VASP 6.6.1 was used with PBEsol to calculate effective hole mass, formation energy and density. The calculations cover 7 crystals that contain magnesium. The table below gives the results.

| crystal | hole mass (mₑ) | formation energy (eV/atom) | density (g/cm³) |
|---|---|---|---|
| Mg2Zn3Cd3O8 (Pm) | 0.4 | -1.5861 | 5.507 |
| MgCd4HgSe6 (Cm) | 0.2 | -0.6036 | 5.671 |
| MgBe5B4O12 (P2/m) | 1.8 | -2.4474 | 3.141 |
| Mg2Cd2TeSeS2 (Pm) | 0.4 | -0.8482 | 4.216 |
| Ca2MgAs2H4O10 (P-1) | 3.2 | -1.9522 | 3.507 |
| MgZn3Hg2Se6 (Cc) | 0.1 | -0.5884 | 6.062 |
| Mg3Zn3SeO5 (R32) | 0.7 | -1.7305 | 4.537 |

Sorting by formation energy gives a rough picture of the effective hole mass. Crystals with a higher formation energy mostly have a smaller effective hole mass. Ca2MgAs2H4O10 and MgBe5B4O12 are an example of an exception. Although the formation energy of Ca2MgAs2H4O10 is higher, at -1.9522 eV/atom against -2.4474 eV/atom, its effective hole mass is larger, at 3.2 mₑ against 1.8 mₑ. Averaged over the 4 crystals that contain selenium, the effective hole mass is 0.3 mₑ. Averaged over the others, it is 1.8 mₑ. For Ca2MgAs2H4O10, the effective hole mass is 3.2 mₑ. No other crystal in the table reaches this value. At the other end, MgZn3Hg2Se6 has the smallest effective hole mass, 0.1 mₑ.